Here is a table of 6 crystals of space group R-3m that contain bromine with their elastic constant C12 and maximum zone-centre phonon frequency without LO shift, all calculated with PET-MAD-S 1.6+D3(BJ) in UPET.

| crystal | C12 (GPa) | max. phonon at Γ, no LO shift (cm⁻¹) |
|---|---|---|
| LiLaBr4 | 57 | 173.0 |
| CdPtBr6 | 6 | 224.1 |
| LiBiBr4 | 20 | 227.9 |
| LiSbBr4 | 20 | 241.4 |
| LiAsBr4 | 23 | 266.3 |
| Li5Br2Cl3 | 19 | 393.9 |

LiLaBr4 has the highest elastic constant C12, at 57 GPa, while CdPtBr6 has the lowest, at 6 GPa. In this table there is no clear relation between the maximum zone-centre phonon frequency without LO shift and the elastic constant C12.